The following table brings together 10 crystals of space group P4/nmm that contain selenium, with formation energy, mean nearest-neighbour distance and band gap for each, as calculated with r2SCAN in the program VASP.

| crystal | formation energy (eV/atom) | mean nearest-neighbour distance (Å) | band gap (eV) |
|---|---|---|---|
| WSe3 | 0.1161 | 2.34 | 0.0 |
| ZrSiSe | -1.2050 | 2.70 | 0.0 |
| Cd2TeSe | -0.4976 | 2.83 | 0.0 |
| Zn2SeS | -0.5854 | 2.51 | 0.0 |
| SnPbTeSe | -0.4598 | 3.03 | 0.2 |
| NaCuSe | -0.7327 | 2.68 | 0.6 |
| Pb2SeS | -0.6692 | 2.99 | 0.6 |
| Ge2SeS | -0.1489 | 2.47 | 0.7 |
| Sn2SeS | -0.4067 | 2.66 | 0.8 |
| RbLiSe | -1.3985 | 2.93 | 3.0 |

When only one element changes, down a group of the periodic table, the band gap goes up at some steps and down at others: Ge2SeS 0.7 eV, Sn2SeS 0.8 eV, Pb2SeS 0.6 eV. In this set of crystals, the mean nearest-neighbour distance does not appear to depend in any clear way on the band gap.